Calculated values of mean nearest-neighbour distance and surface energy across films with (11-20) faces

For 10 films with (11-20) faces, we report the mean nearest-neighbour distance and surface energy as obtained from calculations with PET-OMat-S, run in UPET 0.3.1.

| crystal | crystal structure | film | mean nearest-neighbour distance (Å) | surface energy (J/m²) |
|---|---|---|---|---|
| CdPb3S4(11-20) | R-3m | 8.2 Å | 2.68 | 0.185 |
| Al3BiSbAs(11-20) | P3m1 | 4.3 Å | 2.56 | 0.392 |
| Cd2SeS(11-20) | R-3m | 8.0 Å | 2.60 | 0.418 |
| InAs(11-20) | wurtzite | 6.4 Å | 2.66 | 0.425 |
| GaBAs2(11-20) | R3m | 7.5 Å | 2.17 | 0.435 |
| Al2Ga2InAs5(11-20) | R3m | 8.1 Å | 2.48 | 0.548 |
| AlGaInAs3(11-20) | P3m1 | 6.2 Å | 2.50 | 0.557 |
| CrAuS2(11-20) | R-3m | 5.3 Å | 2.31 | 0.650 |
| GaAlP2(11-20) | P3m1 | 5.7 Å | 2.35 | 0.774 |
| TiTaSi2(11-20) | R-3m | 3.6 Å | 2.47 | 1.739 |

The mean nearest-neighbour distance ranges from 2.17 Å for GaBAs2(11-20) up to 2.68 Å for CdPb3S4(11-20). A higher surface energy mostly goes together with a smaller mean nearest-neighbour distance in this set, with some exceptions. One departure from this trend is TiTaSi2(11-20): its surface energy of 1.739 J/m² is higher than that of GaBAs2(11-20) (0.435 J/m²), yet its mean nearest-neighbour distance, 2.47 Å, is larger than the 2.17 Å of GaBAs2(11-20). In addition, the data set shows InAs(11-20) with a higher surface energy than Al3BiSbAs(11-20) (0.425 J/m² and 0.392 J/m², respectively), and InAs(11-20) still ends up with a larger mean nearest-neighbour distance, 2.66 Å as opposed to 2.56 Å.